The following table gives minimum optical phonon frequency and bulk modulus for 8 crystals that contain germanium. The values were obtained with PET-MAD-S 1.6, as implemented in UPET.

```
crystal            min. optical phonon at Γ (cm⁻¹)  bulk modulus (GPa)
Si9GeC4 (Cm)                                   140                 133
Ti2V2Si3Ge (Pmm2)                              107                 130
CuIrGe2 (Pnnm)                                  63                 149
Hf2GeSnC2 (Imm2)                                63                 120
TaSi4Ge4C (Cm)                                  56                  88
Si3Ge5Sn2 (I-4m2)                               48                  65
Ge2SnPb3 (P3m1)                                 23                  42
Ge2TeSe (P4/mmm)                              -129                  56
```

The bulk modulus and the minimum optical phonon frequency tend to rise together: a higher bulk modulus usually comes with a higher minimum optical phonon frequency. CuIrGe2 does not follow this tendency: its bulk modulus is higher than that of Ti2V2Si3Ge (149 GPa compared with 130 GPa), yet its minimum optical phonon frequency is lower (63 cm⁻¹ compared with 107 cm⁻¹). The highest minimum optical phonon frequency belongs to Si9GeC4 (140 cm⁻¹). The lowest belongs to Ge2TeSe (-129 cm⁻¹). Imaginary phonon frequencies are reported here with a negative sign. Wherever one appears, the structure is unstable in this form. Not all of these crystals are necessarily accessible in practice. The calculations do not address this, and some structures are purely hypothetical.